## Formation energies for a set of crystals of space group Amm2 that contain germanium

Here we give the formation energies of 9 crystals of space group Amm2 that contain germanium. The values come from r2SCAN calculations in GPAW. The mean atomic mass comes from the formula alone, not from the calculations.

| crystal | mean atomic mass (u) | formation energy (eV/atom) |
|---|---|---|
| Si4GeC3 | 28 | 0.19 |
| In2Cu3Ge | 82 | 0.18 |
| Cu4Hg2GeSnSe8 | 92 | -0.32 |
| TiMoSi3Ge | 50 | -0.32 |
| Zr4Ta2NiGe2 | 103 | -0.44 |
| La2Zn6Ge2Sn | 85 | -0.47 |
| Y2Re4SiGeC2 | 105 | -0.49 |
| Pd5PtGe3 | 105 | -0.52 |
| PdPt5SiGe2 | 139 | -0.52 |

Crystals with a higher mean atomic mass mostly have a lower formation energy. There are exceptions. Compare In2Cu3Ge and TiMoSi3Ge: mean atomic mass 82 u and 50 u, formation energy 0.18 eV/atom and -0.32 eV/atom. Here the crystal with the higher mean atomic mass has the higher formation energy, against the trend.